We compute the substitution energy, maximum gap near the Fermi level and maximum atomic spin moment of 19 copper-doped crystals with PBEsol, using GPAW, and collect the results in the table below.

| crystal | crystal structure | defect | substitution energy (eV) | max. gap near the Fermi level (eV) | max. spin moment of an atom (μB) |
|---|---|---|---|---|---|
| NiO | R-3m | Cu-doped, cell of 28 atoms | 0.5 | 0.25 | 1.3 |
| Sn3PbO4 | – | Cu-doped, sheet, cell of 32 atoms | 1.5 | 1.62 | 0.6 |
| Mg3CdS4 | R3m | Cu-doped, −1.5% biaxial strain in the (111) plane, cell of 32 atoms | 1.8 | 2.22 | 0.4 |
| ZrTiPb2O6 | P4mm | Cu-doped, cell of 30 atoms | 2.3 | 0.43 | 0.5 |
| MgZnSn2O6 | R3 | Cu-doped, cell of 40 atoms | 2.5 | 0.72 | 0.6 |
| ZnGeO3 | R-3 | Cu-doped, cell of 40 atoms | 2.5 | 1.17 | 0.6 |
| MgZn3O4 | Pm | Cu-doped, cell of 32 atoms | 2.6 | 0.36 | 0.6 |
| Cd2HgF6 | P-3m1 | Cu-doped, cell of 36 atoms | 2.8 | 0.61 | 0.7 |
| Mg3Se2S | Imm2 | Cu-doped, cell of 30 atoms | 3.1 | 2.02 | 0.3 |
| PbF2 | Immm | Cu-doped, +1.6% biaxial strain in the (110) plane, cell of 24 atoms | 3.5 | 2.93 | 0.7 |
| SiS2 | I-42d | Cu-doped, cell of 24 atoms | 3.9 | 2.32 | 0.1 |
| Mg3Zn5O8 | Pm | Cu-doped, cell of 32 atoms | 5.1 | 0.75 | 0.6 |
| Mg3B2O6 | Pnnm | Cu-doped, cell of 44 atoms | 5.1 | 3.33 | 0.6 |
| CaMgSi2O6 | C2/c | Cu-doped, cell of 40 atoms | 5.6 | 3.19 | 0.7 |
| Ca2Br3Cl | Pm | Cu-doped, cell of 24 atoms | 6.0 | 3.36 | 0.5 |
| MgF2 | P4_2/mnm | Cu-doped, −2.4% biaxial strain in the (001) plane, cell of 24 atoms | 6.5 | 4.05 | 0.8 |
| Zr2HfSnS2O6 | Fmm2 | Cu-doped, cell of 24 atoms | 8.7 | 0.82 | 0.5 |
| ZrO2 | P4_2/nmc | Cu-doped, cell of 24 atoms | 11.6 | 2.96 | 0.3 |
| HfO2 | P2_1/c | Cu-doped, cell of 24 atoms | 11.9 | 3.57 | 0.4 |

The maximum gap near the Fermi level and the substitution energy follow a common trend: where the maximum gap near the Fermi level is larger, the substitution energy is usually higher too. One exception is Cu-doped PbF2: its maximum gap near the Fermi level is larger than that of Cu-doped Zr2HfSnS2O6 (2.93 eV against 0.82 eV), yet its substitution energy is lower (3.5 eV against 8.7 eV). With almost equal maximum gap near the Fermi level, 2.93 eV for Cu-doped PbF2 and 2.96 eV for Cu-doped ZrO2, the two crystals still differ clearly in substitution energy: 3.5 eV against 11.6 eV.

We treat the defects as neutral and take the pure elements as the source and sink of the exchanged atoms.